# The density of states near the Fermi level and mean nearest-neighbour distance of crystals of three elements

Calculations with PBE in SIESTA give the density of states near the Fermi level and mean nearest-neighbour distance of the 13 crystals of three elements listed in the table below. The mean atomic mass in the table is not a result of the calculations. It follows directly from the formula.

```
crystal,DOS within 0.2 eV of the Fermi level (states/eV per atom),mean atomic mass (u),mean nearest-neighbour distance (Å)
Ti2RuMo (P4/mmm),0.83,73,2.70
Al5RhMo2 (P4/mmm),0.77,54,2.72
Cd6AgAu (R-3m),0.26,122,2.97
LaInAu (P-62m),0.52,150,3.04
MoBiN3 (P4mm),0.15,69,2.00
CsLaBi (I4/mmm),0.64,160,3.64
La2NiO4 (I4/mmm),0.42,57,2.22
Ni2CuSn (Ama2),0.64,75,2.57
CuSnP2 (I-42d),0.53,61,2.37
ZrNbMo2 (P2/m),1.12,94,2.78
NiRuSi4 (R-3m),0.36,45,2.38
SrPtAs (P6_3/mmc),0.70,119,2.79
TaSbSe5 (I4mm),0.49,100,2.53
```

Crystals with a larger mean nearest-neighbour distance tend to have a higher mean atomic mass as well, though the rule is not without exceptions. One departure from the rule is found in Al5RhMo2, whose mean nearest-neighbour distance of 2.72 Å is larger than the 2.00 Å of MoBiN3, while its mean atomic mass of 54 u is lower than the 69 u of MoBiN3. The mean nearest-neighbour distance spans a range from 2.00 Å for MoBiN3 up to 3.64 Å for CsLaBi.